# Calculated minimum optical phonon frequency, mean nearest-neighbour distance and maximum zone-centre phonon frequency without LO shift of crystals of four elements

This table summarizes minimum optical phonon frequency, mean nearest-neighbour distance and maximum zone-centre phonon frequency without LO shift of 11 crystals of four elements, as computed at the PBEsol level with VASP.

```
crystal	structure	min. optical phonon at Γ (cm⁻¹)	mean nearest-neighbour distance (Å)	max. phonon at Γ, no LO shift (cm⁻¹)
BeCdNCl	P3m1	-106	1.881	1095.50
Hf2GeSnO8	Cmm2	89	1.978	788.74
Sr2ScTaO6	Amm2	36	2.120	800.50
LaAl2BiO6	R32	-81	2.007	736.85
KLaZr2O6	Pmm2	43	2.177	747.08
Y2ScInN4	I-4m2	57	2.309	478.25
NaIn3P2Te2	P-4m2	23	2.677	304.30
BaCaPb2O6	P4/mmm	-205	2.283	685.86
HfTiPb2O6	Pmm2	-46	2.042	725.20
Cs2TaNbO6	P4/mmm	-340	2.218	667.02
Sr4TiSnO8	C2/m	61	2.108	788.47
```

In this set, maximum zone-centre phonon frequency without LO shift and minimum optical phonon frequency appear unrelated. Negative entries in the phonon frequency table denote imaginary frequencies, indicating that the structure is not stable in this form.